Calculations with PW91 in SIESTA provided the density and mean nearest-neighbour distance of 9 crystals that contain platinum, which are summarized in the table below. Only the mean atomic mass is not a calculated quantity here. It is fixed by the formula. It is common for PW91 to overestimate volumes slightly, and the densities are correspondingly slightly too low.

| crystal | density (g/cm³) | mean atomic mass (u) | mean nearest-neighbour distance (Å) |
|---|---|---|---|
| Ni2PdPtSi4 (Pm) | 7.94 | 66.4 | 2.36 |
| Zr4ZnPt (C2/m) | 8.57 | 104.2 | 2.90 |
| PdPtSiGe (P2_1) | 10.29 | 100.6 | 2.51 |
| AlCu9Pt2 (P4/mmm) | 10.75 | 82.4 | 2.60 |
| In3Pt2 (P-3m1) | 11.69 | 146.9 | 2.77 |
| Cu3Pt (Cu3Au type) | 12.38 | 96.4 | 2.64 |
| PtWMo2 (P4/mmm) | 15.07 | 142.7 | 2.80 |
| PtRu2 (CdI2 type) | 15.18 | 132.4 | 2.64 |
| PtRh (P4/mmm) | 16.63 | 149.0 | 2.76 |

There is a general tendency for the mean nearest-neighbour distance to be larger in crystals whose mean atomic mass is higher. An exception is found in PtRh and Zr4ZnPt. The mean atomic mass is 149.0 u for PtRh and 104.2 u for Zr4ZnPt, so PtRh has the higher mean atomic mass, while its mean nearest-neighbour distance, 2.76 Å, is smaller than that of Zr4ZnPt, 2.90 Å. The mean nearest-neighbour distance ranges from 2.36 Å for Ni2PdPtSi4 to 2.90 Å for Zr4ZnPt.